The table below lists maximum shift of a host atom and outward shift of the neighbours for 12 point defects in crystals that contain indium, calculated with PBEsol in the unnamed code.

| crystal | crystal structure | defect | max. shift of a host atom (Å) | mean outward shift of neighbours (Å) |
|---|---|---|---|---|
| Ga2In4As3P3 | Cm | Ga-on-In antisite (site 4 of 4), cell of 36 atoms | 0.1 | -0.14 |
| MnInNi2 | Heusler | In vacancy, cell of 31 atoms | 0.2 | -0.23 |
| In2CS | P3m1 | S vacancy, cell of 35 atoms | 0.3 | -0.15 |
| InNi3Sn2 | P6/mmm | Sn vacancy, cell of 35 atoms | 0.3 | 0.04 |
| GaInP2 | P-4m2 | P vacancy, cell of 31 atoms | 0.5 | -0.19 |
| GaIn5Se6 | – | In vacancy (site 4 of 5), sheet, cell of 35 atoms | 1.0 | -0.67 |
| GaIn3As4 | Cm | In vacancy (site 3 of 3), cell of 31 atoms | 0.5 | -0.42 |
| In4Te3 | R-3m | In-on-Te antisite (site 2 of 2), cell of 28 atoms | 0.2 | -0.03 |
| InCuSiSe4 | I-4 | Cu-on-In antisite, cell of 35 atoms | 0.3 | -0.23 |
| In4As2PN | R3m | As vacancy (site 1 of 2), cell of 31 atoms | 0.3 | -0.19 |
| Al2GaInO6 | R3 | Ga-on-Al antisite (site 2 of 2), cell of 40 atoms | 0.1 | 0.06 |
| Sc2GaIn2N5 | Cm | In-on-Sc antisite (site 1 of 2), cell of 30 atoms | 0.1 | 0.04 |

Among these crystals the outward shift of the neighbours is largest for the Ga-on-Al antisite in Al2GaInO6 (0.06 Å) and smallest for the In vacancy in GaIn5Se6 (-0.67 Å). In general, the outward shift of the neighbours is smaller where the maximum shift of a host atom is larger. An exception is found in the S vacancy in In2CS and the In vacancy in MnInNi2: the maximum shift of a host atom of the S vacancy in In2CS is larger (0.3 Å against 0.2 Å), but its outward shift of the neighbours of -0.15 Å is larger than the -0.23 Å of the In vacancy in MnInNi2.